Here are the formation energy and Poisson's ratio I got for 10 crystals of three elements. All values were calculated in UPET 0.3.1 with PET-OMat-S.

\begin{tabular}{lrrr}
\hline
crystal & structure & formation energy (eV/atom) & Poisson's ratio \\
\hline
Al3Cu3Ru4 & C2/m & -0.16 & 0.33 \\
Si5GeSn2 & Amm2 & 0.10 & 0.24 \\
Li2AlAg & Heusler & -0.17 & 0.34 \\
YScN2 & Fd-3m & -1.83 & 0.20 \\
ZnSiN2 & R3m & -0.53 & 0.26 \\
MnCo2Pt & Pmm2 & -0.08 & 0.30 \\
Cr3Mo3Ge2 & R32 & -0.07 & 0.31 \\
Li2InNi & F-43m & -0.23 & 0.30 \\
Ni2PtRu & R-3m & 0.04 & 0.30 \\
Ti3TaC2 & P6\_3/mmc & -0.60 & 0.35 \\
\hline
\end{tabular}

In terms of formation energy, Si5GeSn2 was at the top with 0.10 eV/atom and YScN2 at the bottom with -1.83 eV/atom. In this table the formation energy and the Poisson's ratio showed no clear relation.